We ran optB88-vdW+U calculations in VASP for 10 crystals that contain oxygen. The table shows the resulting density and mean nearest-neighbour distance. The mean atomic mass follows directly from each formula.

```
crystal            structure  density (g/cm³)  mean atomic mass (u)  mean nearest-neighbour distance (Å)
HfTiTa2O8               Cmm2             8.19                  59.7                                 2.02
Mn3MoO6                  R-3             4.89                  35.7                                 1.99
HfTiNb2O8               Cmm2             6.11                  45.0                                 2.04
CeSnO4                P4/nmm             7.06                  53.8                                 2.29
InGaZnO4                Imma             6.43                  44.8                                 2.01
HfTiTaNbO8              Cmm2             7.14                  52.4                                 2.03
Ba2TiPbO6               P4mm             6.97                  62.6                                 2.18
PbTiO3      cubic perovskite             7.99                  60.6                                 2.15
MgGaInO4                Imma             5.45                  39.0                                 2.03
Mn3WO6                   R-3             6.05                  44.5                                 1.99
```

Compare HfTiTa2O8 and MgGaInO4. The mean nearest-neighbour distance is almost equal (2.02 Å and 2.03 Å). The mean atomic mass is clearly different (59.7 u and 39.0 u). In this table, mean nearest-neighbour distance and mean atomic mass tend to rise together. HfTiNb2O8 and HfTiTa2O8 go against this tendency. HfTiNb2O8 has the larger mean nearest-neighbour distance (2.04 Å against 2.02 Å), but its mean atomic mass is lower (45.0 u against 59.7 u).